Below are the mean nearest-neighbour distance and density of 15 crystals of space group Cmcm, all calculated with PET-MAD-S 1.6 using UPET.

| crystal | mean nearest-neighbour distance (Å) | density (g/cm³) |
|---|---|---|
| MoB | 2.0847 | 8.6 |
| Re3B | 2.2296 | 19.1 |
| Ag2S | 2.4575 | 6.8 |
| GaIn2P3 | 2.4632 | 4.7 |
| TiCuGe | 2.5134 | 7.0 |
| Ca2AuN | 2.5226 | 6.1 |
| GaMo | 2.5725 | 9.2 |
| LiAg | 2.7049 | 5.7 |
| YAlSi | 2.7368 | 4.1 |
| K2PdAs2 | 2.8106 | 3.9 |
| ThGe2 | 2.8399 | 8.9 |
| CaAg | 3.0186 | 4.6 |
| CaSn | 3.0907 | 4.3 |
| Na9Sn4 | 3.1104 | 3.1 |
| LaMg2 | 3.2560 | 3.7 |

Where the density is higher, the mean nearest-neighbour distance is mostly smaller. Against this trend, ThGe2 has a mean nearest-neighbour distance of 2.8399 Å, which is larger than the 2.4632 Å of GaIn2P3, although its density of 8.9 g/cm³ is higher than the 4.7 g/cm³ of GaIn2P3. I found a further exception in GaMo and Ag2S. The density of GaMo is higher (9.2 g/cm³ versus 6.8 g/cm³ for Ag2S), but its mean nearest-neighbour distance is larger than that of Ag2S (2.5725 Å versus 2.4575 Å). Of the crystals in the table, LaMg2 has the largest mean nearest-neighbour distance, at 3.2560 Å, and MoB has the smallest mean nearest-neighbour distance, at 2.0847 Å.